# The Young's modulus, heat capacity at 300 K, effective electron mass and Grüneisen parameter of selected crystals that contain nickel, as calculated

Each row of the table corresponds to one of 18 crystals that contain nickel and gives its Young's modulus, heat capacity at 300 K, effective electron mass and Grüneisen parameter. The values were calculated with PBEsol using VASP.

| crystal | structure | Young's modulus (GPa) | isobaric heat capacity at 300 K (J/(K·mol of atoms)) | electron mass (mₑ) | Grüneisen parameter at 300 K |
|---|---|---|---|---|---|
| ZrHf3Ni4Sn4 | P-43m | 208 | 23.8 | 0.51 | 1.562 |
| Hf4Ni4GeSn3 | P-43m | 215 | 23.8 | 0.51 | 1.566 |
| ZrNiSn | half-Heusler | 200 | 23.7 | 0.52 | 1.564 |
| Zr3HfNi4Sn4 | P-43m | 202 | 23.7 | 0.52 | 1.563 |
| Hf3TiNi4Sn4 | P-43m | 204 | 23.7 | 0.55 | 1.564 |
| Zr3TiNi4Sn4 | P-43m | 195 | 23.6 | 0.56 | 1.568 |
| Hf4Ni4Ge3Sn | P-43m | 223 | 23.6 | 0.57 | 1.543 |
| HfNiGe | half-Heusler | 229 | 23.5 | 0.61 | 1.522 |
| ZrTiNi2Sn2 | P-4m2 | 192 | 23.5 | 0.62 | 1.569 |
| ZrNiGe | half-Heusler | 218 | 23.3 | 0.65 | 1.528 |
| HfTi3Ni4Sn4 | P-43m | 192 | 23.4 | 0.67 | 1.559 |
| ZrTi3Ni4Sn4 | P-43m | 189 | 23.4 | 0.67 | 1.562 |
| TiNiSn | half-Heusler | 188 | 23.3 | 0.73 | 1.554 |
| Ti4Ni3PtGe4 | P-43m | 208 | 23.0 | 0.77 | 1.526 |
| TiNiSi | half-Heusler | 252 | 21.7 | 0.85 | 1.428 |
| TiNiGe | half-Heusler | 228 | 22.8 | 0.88 | 1.499 |
| Ti2NiPtGe2 | P-4m2 | 196 | 23.1 | 0.91 | 1.547 |
| Ti4NiPt3Ge4 | P-43m | 184 | 23.2 | 1.23 | 1.570 |

In the series TiNiSi 0.85 mₑ, TiNiGe 0.88 mₑ, TiNiSn 0.73 mₑ, where only one element changes as it moves down its group, the effective electron mass does not change in one direction throughout. A larger effective electron mass mostly goes together with a lower heat capacity at 300 K in this set, with some exceptions. One departure from this trend is Ti4NiPt3Ge4: its effective electron mass of 1.23 mₑ is larger than that of TiNiSi (0.85 mₑ), yet its heat capacity at 300 K, 23.2 J/(K·mol of atoms), is higher than the 21.7 J/(K·mol of atoms) of TiNiSi. For the 3 crystals that contain platinum, the mean effective electron mass comes to 0.97 mₑ, against 0.63 mₑ for the other entries.